Crystals that contain scandium: band gaps

For 8 crystals that contain scandium, the table gives the band gaps. These are calculated values, obtained with PBEsol in FLEUR. We did not relax the structures with the same method: that step had already been done with PBE. Note the difference in origin: the mean atomic mass follows from the formula, while the other values were calculated.

| crystal | structure | mean atomic mass (u) | band gap (eV) |
|---|---|---|---|
| ScCo6Ge6 | P6/mmm | 64.18 | 0.0 |
| Sc2AlSb3 | P-6m2 | 80.36 | 0.0 |
| ScHf4N5 | I4/m | 82.90 | 0.0 |
| Sc3AlN4 | C2/m | 27.23 | 0.3 |
| Y9Sc2InN12 | C2/m | 48.87 | 0.4 |
| YSc2GaN4 | R3m | 38.07 | 0.5 |
| Sc4GaInN6 | Pmmn | 37.37 | 0.9 |
| Sc2O3 | P6/mmm | 27.58 | 1.3 |

On the whole, the band gap is smaller where the mean atomic mass is higher, although this is a tendency and not a strict rule. One exception: YSc2GaN4 has a higher mean atomic mass than Sc3AlN4 (38.07 u against 27.23 u), while its band gap is larger (0.5 eV against 0.3 eV). Sc3AlN4 and Sc2O3 have nearly the same mean atomic mass, 27.23 u and 27.58 u, but clearly different band gaps: 0.3 eV and 1.3 eV.